For 12 films with (11-20) faces, the band gap, electron affinity and ionisation energy were calculated with r2SCAN, using the unnamed code. The table collects the results. All calculations start from structures that had been relaxed with PBEsol.

| crystal | crystal structure | film | band gap (eV) | electron affinity (eV) | ionisation energy (eV) |
|---|---|---|---|---|---|
| LaCoO3(11-20) | R-3c | 8.1 Å | 0.34 | 4.940 | 5.277 |
| Ga2SbAs(11-20) | R3m | 6.3 Å | 0.27 | 4.710 | 4.977 |
| GaAlAs2(11-20) | R3m | 14.0 Å | 1.09 | 4.302 | 5.388 |
| InCuO2(11-20) | R3m | 3.4 Å | 0.97 | 4.170 | 5.141 |
| GaIn3N4(11-20) | R3m | 3.4 Å | 1.52 | 4.140 | 5.661 |
| In2SbAs(11-20) | R3m | 11.2 Å | 0.88 | 4.008 | 4.885 |
| AlGa2BAs4(11-20) | P3m1 | 7.7 Å | 1.40 | 3.968 | 5.365 |
| Zn2Cd2TeS3(11-20) | P3m1 | 10.1 Å | 1.63 | 3.722 | 5.352 |
| Ga3AlAs4(11-20) | R3m | 4.0 Å | 1.92 | 3.631 | 5.551 |
| ScGaO3(11-20) | R3c | 10.3 Å | 3.80 | 3.444 | 7.240 |
| ZnS(11-20) | R3m | 5.7 Å | 3.13 | 3.237 | 6.365 |
| YAlO3(11-20) | R-3c | 10.5 Å | 4.77 | 2.052 | 6.824 |

In general, the electron affinity is smaller where the band gap is larger, though not in every case. The tendency does not hold for GaAlAs2(11-20) and In2SbAs(11-20). The band gap of GaAlAs2(11-20) is larger (1.09 eV against 0.88 eV), but its electron affinity is larger (4.302 eV against 4.008 eV). The band gap ranges from 0.27 eV for Ga2SbAs(11-20) to 4.77 eV for YAlO3(11-20).